### Volume per atom and density for a set of crystals that contain silver

Please find below the volume per atom and density of 15 crystals that contain silver, which I calculated with HSE06 in the unnamed plane-wave code.

| crystal | structure | volume per atom (Å³) | density (g/cm³) |
|---|---|---|---|
| In2AgBiSe2 | I-4m2 | 31.5 | 6.187 |
| Al2AgAu | P-1 | 17.0 | 8.758 |
| Zr3Ag | I4/mmm | 21.4 | 7.407 |
| AlCd2AgSe4 | I-42m | 26.9 | 5.219 |
| AgGaS2 | I-42d | 21.8 | 4.609 |
| InAgO2 | R-3m | 14.8 | 7.141 |
| ZnAg2GeSe2S2 | Fmm2 | 23.4 | 5.107 |
| Ba2SrCaAg4Bi4 | C2/m | 31.0 | 7.445 |
| AgBSe2 | I-42d | 19.1 | 6.020 |
| CuAgSn | R-3m | 19.6 | 8.192 |
| LiAgB2S4 | I-4 | 15.4 | 3.557 |
| In2Ag2TeSe3 | C2 | 29.7 | 5.663 |
| AgBS2 | I-42d | 16.1 | 4.708 |
| InAg | Pmma | 20.7 | 8.939 |
| CuAg5Sn6 | R-3 | 22.7 | 8.026 |

The density ranges from 3.557 g/cm³ for LiAgB2S4 to 8.939 g/cm³ for InAg. The volume per atom does not follow the density in any clear way here.

For reference, the density follows from the mean atomic mass and the volume per atom: divide the former, in u, by the latter, in Å³, and multiply by 1.6605 to obtain g/cm³. The density is 7.407 g/cm³ for Zr3Ag and 7.445 g/cm³ for Ba2SrCaAg4Bi4, practically the same. The volume per atom, by contrast, is 21.4 Å³ and 31.0 Å³ respectively. Of the crystals in the table, 4 contain sulfur. Their mean density is 4.495 g/cm³, while that of the others is 7.182 g/cm³.